### The volume per atom and density of crystals that contain aluminium

We calculated the volume per atom and density of 14 crystals that contain aluminium with RPBE in SIESTA 5.4.2. The table reports the results. No calculation enters the mean atomic mass. It is derived from the formula of each crystal.

```
crystal       structure  volume per atom (Å³)  mean atomic mass (u)  density (g/cm³)
AlIn3Sb4           Pmm2                  36.1                 107.3              4.9
AlGa3Sb4           P3m1                  31.5                  90.4              4.8
AlIn3As4           Pmm2                  29.1                  83.9              4.8
TaNbAl4Ni2           Cm                  15.1                  62.4              6.9
NbAl           I4_1/amd                  17.2                  59.9              5.8
Al5W             P6_322                  15.5                  53.1              5.7
AlAs        zinc blende                  24.3                  51.0              3.5
BaAl4            I4/mmm                  24.0                  49.1              3.4
Al2GaAs2N          P3m1                  19.8                  47.9              4.0
LaAlO3             R-3c                  11.4                  42.8              6.3
NbAl5            P6_322                  16.4                  38.0              3.8
AlInO3              R32                  11.3                  38.0              5.6
MgAl2S4          spinel                  19.8                  29.5              2.5
AlGaO3             R-3c                   9.7                  28.9              5.0
```

At 36.1 Å³, the volume per atom of AlIn3Sb4 is the largest in the table. At the other end stands AlGaO3, with 9.7 Å³. Crystals with a larger volume per atom tend to have a higher mean atomic mass as well. Al2GaAs2N and TaNbAl4Ni2 form an exception. The volume per atom of Al2GaAs2N (19.8 Å³) is larger than that of TaNbAl4Ni2 (15.1 Å³). Even so, the mean atomic mass of Al2GaAs2N (47.9 u) is lower than that of TaNbAl4Ni2 (62.4 u).